Calculated density and lattice parameter c of crystals of space group P3m1

In this example we computed the density and lattice parameter c of 6 crystals of space group P3m1. Every calculation used PBEsol+U and was run in the unnamed plane-wave code.

| crystal | density (g/cm³) | c (Å) |
|---|---|---|
| Hg2TeSe | 7.97 | 7.321 |
| Zn2TeSe | 5.54 | 6.806 |
| Pb2TeSe | 6.67 | 6.388 |
| SrCeO3 | 6.08 | 5.969 |
| MgZnSe2 | 4.23 | 6.714 |
| ZnCdO2 | 6.28 | 5.612 |

The density was highest for Hg2TeSe at 7.97 g/cm³ and lowest for MgZnSe2 at 4.23 g/cm³. In this set of crystals, the lattice parameter c told us little about the density. We saw no clear pattern between them. The mean density was 5.35 g/cm³ for the 3 crystals that contain zinc and 6.91 g/cm³ for all the others.